## Calculated work function and density of states near the Fermi level of films that contain tungsten

The 8 films that contain tungsten in the table below were calculated with PBE in CP2K, and for each we give the work function and density of states near the Fermi level. We used structures that had previously been relaxed with PBEsol.

```
crystal	crystal structure	film	work function (eV)	DOS within 0.2 eV of the Fermi level (states/eV per atom)
WP2(010)	Cmc2_1	16.7 Å	5.0	0.316
CoWP(001)	Pnma	13.4 Å	4.3	0.671
WMoN(100)	I-4m2	4.2 Å	4.0	0.859
Mn2Ni5W3(110)	–	9 Å, Mn at the surface	4.3	0.915
NbW(100)	Cmmm	8.0 Å	3.8	0.981
Ni4W(110)	I4/m	12.0 Å	4.3	0.987
VW(010)	Cmmm	6.6 Å	4.8	1.116
TaNbW2Mo2(010)	Amm2	4.5 Å	4.6	1.160
```

The work function is largest for WP2(010) (5.0 eV) and smallest for NbW(100) (3.8 eV). Comparing the work function with the density of states near the Fermi level, no clear trend emerges across these crystals.